# Single layers compared by energy above the bulk and band gap

Here we compare 8 single layers by their energy above the bulk and band gap. The values are not measured but calculated, with PBE+D3(BJ) in VASP.

```json
[
  {"crystal": "LaYGeI2", "energy above the bulk (J/m²)": 0.25, "band gap (eV)": 0.267},
  {"crystal": "ZnPbTeSe", "energy above the bulk (J/m²)": 0.33, "band gap (eV)": 1.253},
  {"crystal": "Sn4Se7S", "energy above the bulk (J/m²)": 0.36, "band gap (eV)": 0.762},
  {"crystal": "TaBiS4", "energy above the bulk (J/m²)": 0.41, "band gap (eV)": 0.000},
  {"crystal": "Zr3TiSe8", "energy above the bulk (J/m²)": 0.42, "band gap (eV)": 0.337},
  {"crystal": "Hf2TeSe3", "energy above the bulk (J/m²)": 0.43, "band gap (eV)": 0.000},
  {"crystal": "ScSb3Te5Se", "energy above the bulk (J/m²)": 0.46, "band gap (eV)": 0.712},
  {"crystal": "InSb3Te5Se", "energy above the bulk (J/m²)": 0.46, "band gap (eV)": 0.278}
]
```

There is no obvious connection here between energy above the bulk and band gap.